### Computed density and volume per atom for a set of crystals of space group P4/mmm

For 12 crystals of space group P4/mmm, the table gives the density and volume per atom as calculated with r2SCAN+rVV10. The calculations were run in VASP 6.6.1. No calculation is involved in the mean atomic mass, which is obtained from the formula.

```
crystal   density (g/cm³)  mean atomic mass (u)  volume per atom (Å³)
ZrHgCl6               4.8                  63.1                 21.88
AuBF4                 7.9                  47.3                  9.91
SbAsSe4               4.4                  85.4                 31.93
KScS2                 2.8                  37.0                 22.08
GaPdH5                5.2                  25.9                  8.20
Ta2PtN4              13.4                  87.6                 10.87
YBeCl5                3.0                  39.3                 21.56
Al2Cu                 4.1                  39.2                 15.79
ZnBF5                 4.6                  24.5                  8.91
AuSbCl4               4.3                  76.8                 29.39
Tl2PbCl4              5.6                 108.3                 32.34
NaScTe2               5.0                  80.8                 27.09
```

Of the crystals in the table, Tl2PbCl4 has the largest volume per atom, at 32.34 Å³, and GaPdH5 has the smallest, at 8.20 Å³. In this table, a higher mean atomic mass mostly goes along with a larger volume per atom. One exception is Ta2PtN4 compared with KScS2: its mean atomic mass is higher, 87.6 u against 37.0 u, but its volume per atom of 10.87 Å³ is smaller than the 22.08 Å³ of KScS2. A further exception concerns AuBF4 and Al2Cu. AuBF4 has the higher mean atomic mass of the two (47.3 u against 39.2 u), yet its volume per atom of 9.91 Å³ is smaller than the 15.79 Å³ of Al2Cu. Among the crystals, 4 contain chlorine. Their mean volume per atom is 26.29 Å³, compared with 16.85 Å³ for the remaining ones.